### Films that contain nitrogen: mean nearest-neighbour distance, surface energy and ionisation energy

The table lists 10 films that contain nitrogen. For each one it gives the mean nearest-neighbour distance, surface energy and ionisation energy. All values were calculated with PBEsol in VASP.

| crystal | crystal structure | film | mean nearest-neighbour distance (Å) | surface energy (J/m²) | ionisation energy (eV) |
|---|---|---|---|---|---|
| Al2AsN(010) | Cm | 8.9 Å | 2.003 | 0.517 | 4.5 |
| CdGeN2(11-20) | P3m1 | 9.9 Å | 1.910 | 0.616 | 5.0 |
| LiMgN(101) | P4_2/mmc | 5.8 Å | 2.083 | 0.772 | 3.3 |
| YSc2InN4(100) | I4/mmm | 9.3 Å | 2.221 | 1.019 | 3.7 |
| MgGeN2(11-20) | R3m | 9.6 Å | 1.855 | 1.219 | 4.9 |
| ScGaN2(11-20) | P3m1 | 5.0 Å | 1.929 | 1.564 | 4.5 |
| ZnGeN2(100) | Pna2_1 | 10.9 Å | 1.850 | 1.760 | 5.6 |
| Ga5InN6(10-10) | P31m | 4.9 Å | 1.887 | 1.855 | 5.8 |
| AlGa2N3(11-20) | P3m1 | 4.7 Å | 1.847 | 2.182 | 5.5 |
| BN(10-10) | wurtzite | 11.0 Å | 1.510 | 2.294 | 6.5 |

Compare the mean nearest-neighbour distance and ionisation energy columns. Mostly, where the mean nearest-neighbour distance is larger, the ionisation energy is lower. Compare Ga5InN6(10-10) (mean nearest-neighbour distance 1.887 Å, ionisation energy 5.8 eV) with AlGa2N3(11-20) (mean nearest-neighbour distance 1.847 Å, ionisation energy 5.5 eV). Ga5InN6(10-10) has the larger mean nearest-neighbour distance, yet the higher ionisation energy.